**Computed values of ionisation energy, minimum direct gap and electron affinity, films with (11-20) faces**

For 6 films with (11-20) faces, we calculated the ionisation energy, minimum direct gap and electron affinity with PBE+D3, using GPAW. The results are collected in the following table. Before these calculations, all structures were relaxed with PBEsol.

```
crystal         crystal structure   film  ionisation energy (eV)  minimum direct gap (eV)  electron affinity (eV)
ZnS(11-20)               wurtzite  5.7 Å                   6.245                      2.9                     3.4
HgZnTe2(11-20)               P3m1  8.9 Å                   5.192                      1.4                     3.8
SnGeSiC(11-20)               P3m1  7.4 Å                   4.496                      0.3                     4.2
Cd2AsCl(11-20)               P3m1  6.6 Å                   5.233                      1.0                     4.2
Mg2AsCl(11-20)                R3m  8.7 Å                   5.290                      1.0                     4.4
GaInP2(11-20)                P3m1  6.0 Å                   5.525                      1.4                     4.4
```

ZnS(11-20) has the largest minimum direct gap of all entries (2.9 eV), while SnGeSiC(11-20) has the smallest (0.3 eV). In most cases, the crystal with the higher ionisation energy also has the larger minimum direct gap. Mg2AsCl(11-20) and HgZnTe2(11-20) go against this tendency. With an ionisation energy of 5.290 eV, Mg2AsCl(11-20) is above HgZnTe2(11-20) (5.192 eV), while the minimum direct gap of Mg2AsCl(11-20), 1.0 eV, is smaller than that of HgZnTe2(11-20), 1.4 eV.